Table contents: density, minimum direct gap and mean nearest-neighbour distance of 16 crystals of space group R-3m, from PBE calculations performed with VASP 6.6.1.

```
crystal     density (g/cm³)  minimum direct gap (eV)  mean nearest-neighbour distance (Å)
NaBiO2                  7.0                      1.6                                2.469
YGa3N4                  6.7                      0.8                                2.205
SrZrN2                  5.8                      0.8                                2.377
BaPbI2F2                5.2                      2.3                                3.013
Sc6GaN7                 4.6                      1.2                                2.238
Sc7GaN8                 4.6                      1.1                                2.241
KLaTe2                  4.5                      2.2                                3.337
Rb2CdSe2O6              4.5                      3.6                                2.030
Al2Ga2C3                4.5                      1.9                                1.991
Mn2PF                   4.4                      1.0                                2.427
SrCaO2                  4.2                      3.6                                2.490
ScCuF4                  4.2                      0.8                                2.151
Sr2SO                   4.1                      2.9                                2.764
BaSrCl2F2               3.5                      3.9                                2.823
Ca2PI                   3.3                      1.9                                2.997
SiCO4                   2.1                      5.6                                1.432
```

Among the listed crystals, mean nearest-neighbour distance is largest for KLaTe2 (3.337 Å) and smallest for SiCO4 (1.432 Å). Mean nearest-neighbour distance varies independently of minimum direct gap across the listed crystals, as far as the table shows. Volumes from PBE are usually slightly overestimated, so the densities are slightly underestimated.